Mean nearest-neighbour distance, maximum zone-centre phonon frequency without LO shift, basal-plane product of resistivity and mean free path and minimum optical phonon frequency of crystals that contain indium, calculated values

The following table reports calculated mean nearest-neighbour distance, maximum zone-centre phonon frequency without LO shift, basal-plane product of resistivity and mean free path and minimum optical phonon frequency for 6 crystals that contain indium. The calculations were made with PBEsol, and the unnamed code was used throughout.

| crystal | mean nearest-neighbour distance (Å) | max. phonon at Γ, no LO shift (cm⁻¹) | basal-plane product of resistivity and mean free path (×10⁻¹⁶ Ω m²) | min. optical phonon at Γ (cm⁻¹) |
|---|---|---|---|---|
| Ti2InCu (I4/mmm) | 2.7903 | 278.87 | 5.562 | 129.21 |
| In2Rh (P4/mmm) | 2.7281 | 214.29 | 8.822 | 84.80 |
| InCu2Sb (P-6m2) | 2.5802 | 233.66 | 9.915 | 111.73 |
| InAg2Sb (P-6m2) | 2.8075 | 188.86 | 11.206 | 85.33 |
| InAu2Sb (P-6m2) | 2.8024 | 162.89 | 11.617 | 56.72 |
| InAgAu2 (P3m1) | 2.8570 | 167.64 | 12.766 | 47.98 |

A tendency is apparent: the maximum zone-centre phonon frequency without LO shift is mostly lower in those crystals where the basal-plane product of resistivity and mean free path is larger. An exception is found in InCu2Sb and In2Rh. The basal-plane product of resistivity and mean free path of InCu2Sb is larger (9.915 ×10⁻¹⁶ Ω m² against 8.822 ×10⁻¹⁶ Ω m²), but its maximum zone-centre phonon frequency without LO shift, at 233.66 cm⁻¹, is higher than that of In2Rh, at 214.29 cm⁻¹. The basal-plane product of resistivity and mean free path ranges from 5.562 ×10⁻¹⁶ Ω m² for Ti2InCu to 12.766 ×10⁻¹⁶ Ω m² for InAgAu2.